We report here the effective hole mass and mean nearest-neighbour distance of 9 crystals that contain lanthanum. Each value comes from an r2SCAN+rVV10 calculation run in the unnamed plane-wave code.

```
crystal,structure,hole mass (mₑ),mean nearest-neighbour distance (Å)
LaAl2GaO6,R3,2.1,1.9533
La2Si2O7,Fd-3m,0.8,1.9540
LaTaO4,P2/c,1.9,2.0005
La2ScFeO6,R-3,1.1,2.0909
La2HfPbO6,R-3,0.9,2.1794
La2ZrPbO6,R-3,0.9,2.1916
La4TeSO4,Cmmm,0.7,2.5864
La2BeSb2S,P-6m2,0.5,2.6989
La2BeSb2Te,P-6m2,0.5,2.7513
```

When the crystals are compared pairwise, the one with the larger effective hole mass mostly has the smaller mean nearest-neighbour distance. Against this trend, La2ScFeO6 has a larger effective hole mass than La2Si2O7 (1.1 mₑ versus 0.8 mₑ), and still the mean nearest-neighbour distance of La2ScFeO6 is larger: 2.0909 Å against 1.9540 Å.